### Crystals that contain scandium: density of states near the Fermi level and volume per atom

The table lists 15 crystals that contain scandium. For each crystal it gives the density of states near the Fermi level and volume per atom. All values were calculated with PBEsol in Quantum ESPRESSO 7.5.

```
crystal,DOS within 0.2 eV of the Fermi level (states/eV per atom),volume per atom (Å³)
ScTaN2 (P6_3/mmc),0.02,10.5
MgSc2C2 (P-3m1),0.06,13.1
ScBC (P6_3/mmc),0.12,8.7
Sc3AlC (Pm-3m),0.23,17.8
Sc3IrC4 (Immm),0.33,11.4
ScInCu2 (Heusler),0.36,15.7
ScCo3B2 (P6/mmm),0.51,9.9
Sc3BBi (Pm-3m),0.52,19.8
Ba2ScTiO6 (Fm-3m),0.68,13.4
MgSc2V2Cd (Cmmm),0.70,18.6
ScNi2Si2 (I4/mmm),0.71,13.6
Mg4Sc (I4/m),0.79,22.6
Li2Sc (I4/mmm),0.95,19.9
Sc6CoTe2 (P-62m),1.24,20.8
ScNb3 (P2/m),1.33,18.3
```

The density of states near the Fermi level mostly grows with the volume per atom. A few crystals may break this pattern. Compare MgSc2C2 with ScCo3B2. The volume per atom is larger for MgSc2C2, at 13.1 Å³ against 9.9 Å³. The density of states near the Fermi level of MgSc2C2, 0.06 states/eV per atom, is nevertheless lower than that of ScCo3B2, 0.51 states/eV per atom. Consider the 4 crystals that contain carbon. On average their density of states near the Fermi level is 0.18 states/eV per atom. The other crystals average 0.71 states/eV per atom. The highest density of states near the Fermi level belongs to ScNb3, with 1.33 states/eV per atom. The lowest belongs to ScTaN2, with 0.02 states/eV per atom.